Listed here are 10 films with (110) faces together with their work function and density of states near the Fermi level, each calculated with WC in GPAW 26.7.0. Prior to these calculations, all structures had been relaxed using PBE.

<table>
<tr><th>crystal</th><th>crystal structure</th><th>film</th><th>work function (eV)</th><th>DOS within 0.2 eV of the Fermi level (states/eV per atom)</th></tr>
<tr><td>HfC(110)</td><td>rock salt</td><td>6.6 Å</td><td>3.3</td><td>0.24</td></tr>
<tr><td>FeN(110)</td><td>zinc blende</td><td>10.5 Å</td><td>5.1</td><td>0.70</td></tr>
<tr><td>MoSiGe(110)</td><td>I4mm</td><td>4.6 Å</td><td>4.3</td><td>0.75</td></tr>
<tr><td>ZnAu(110)</td><td>CsCl type</td><td>6.7 Å</td><td>4.8</td><td>0.39</td></tr>
<tr><td>RuSi(110)</td><td>CsCl type</td><td>12.5 Å</td><td>5.0</td><td>0.32</td></tr>
<tr><td>Zr2CuOs(110)</td><td>P4/mmm</td><td>9.2 Å</td><td>4.0</td><td>0.78</td></tr>
<tr><td>W(110)</td><td>–</td><td>11 Å, W at the surface</td><td>4.9</td><td>0.73</td></tr>
<tr><td>Ga4Ni3(110)</td><td>C2/m</td><td>10.9 Å</td><td>4.4</td><td>0.51</td></tr>
<tr><td>GaCo(110)</td><td>CsCl type</td><td>16.3 Å</td><td>4.9</td><td>0.61</td></tr>
<tr><td>IrSn4(110)</td><td>Ccce</td><td>11.3 Å</td><td>4.2</td><td>0.40</td></tr>
</table>

Of the crystals in the table, FeN(110) has the largest work function (5.1 eV) and HfC(110) the smallest (3.3 eV). The table does not suggest any clear connection between the work function and the density of states near the Fermi level.